### Electron affinity, band gap and ionisation energy in a set of films that contain tellurium

The table below gives the electron affinity, band gap and ionisation energy of 12 films that contain tellurium, calculated with PBE in GPAW 26.7.0.

| crystal | crystal structure | film | electron affinity (eV) | band gap (eV) | ionisation energy (eV) |
|---|---|---|---|---|---|
| MgTe(11-20) | wurtzite | 11.5 Å | 3.23 | 2.62 | 5.9 |
| Zn4CdTe4S(100) | Imm2 | 4.3 Å | 2.98 | 2.51 | 5.5 |
| Mg2ZnTe2S(11-20) | P3m1 | 8.7 Å | 3.77 | 1.96 | 5.7 |
| Zn4TeSeS2(010) | Cm | 10.1 Å | 3.77 | 1.90 | 5.7 |
| Pb5TeS4(010) | C2/m | 4.3 Å | 3.18 | 1.59 | 4.8 |
| ZnTe(10-10) | wurtzite | 15.1 Å | 3.74 | 1.46 | 5.2 |
| CdTe(110) | – | 9 Å, Te at the surface | 3.93 | 1.37 | 5.3 |
| ZnHg2Te2Se(100) | I-4m2 | 4.5 Å | 4.02 | 1.18 | 5.2 |
| Ge2Sn2Te3Se(010) | Cm | 4.3 Å | 3.90 | 0.73 | 4.6 |
| Sc2GeTe2Se2(010) | Imm2 | 8.7 Å | 4.17 | 0.68 | 4.9 |
| BaCd2TeC(11-20) | P3m1 | 8.8 Å | 3.19 | 0.67 | 3.9 |
| MnCdTe2(11-20) | R3m | 9.2 Å | 4.24 | 0.47 | 4.7 |

The band gap ranges from 0.47 eV for MnCdTe2(11-20) up to 2.62 eV for MgTe(11-20). As a rule, though not without exceptions, the crystals with a larger band gap are also those with a higher ionisation energy. An exception is Pb5TeS4(010) compared with ZnHg2Te2Se(100): although the band gap of Pb5TeS4(010) is larger (1.59 eV against 1.18 eV), its ionisation energy is lower (4.8 eV against 5.2 eV).